Below are formation energy and net spin moment per atom of 9 crystals that contain vanadium. All values were calculated with PBE+U in VASP 6.6.1.

```
crystal             formation energy (eV/atom)  net moment per atom (μB)
NaSr4V3O12 (Im-3m)                       −2.77                      0.00
La2VO5 (I4/m)                            −3.33                      0.00
VNiO3F (P2_1/m)                          −2.14                      0.00
BaSrV3O9 (Cc)                            −2.82                      0.07
Mg2VF8 (I-42m)                           −3.36                      0.09
Li2VF6 (P4_2/mnm)                        −3.17                      0.11
Ba3V3B2O12 (P-62m)                       −2.89                      0.15
VMn5O8 (C2/m)                            −2.15                      0.36
V3O5F (Pc)                               −2.61                      0.44
```

VNiO3F and VMn5O8 have nearly the same formation energy, −2.14 eV/atom and −2.15 eV/atom, but their net spin moment per atom differs clearly: 0.00 μB against 0.36 μB. Sorting by the formation energy leaves the net spin moment per atom without a clear pattern.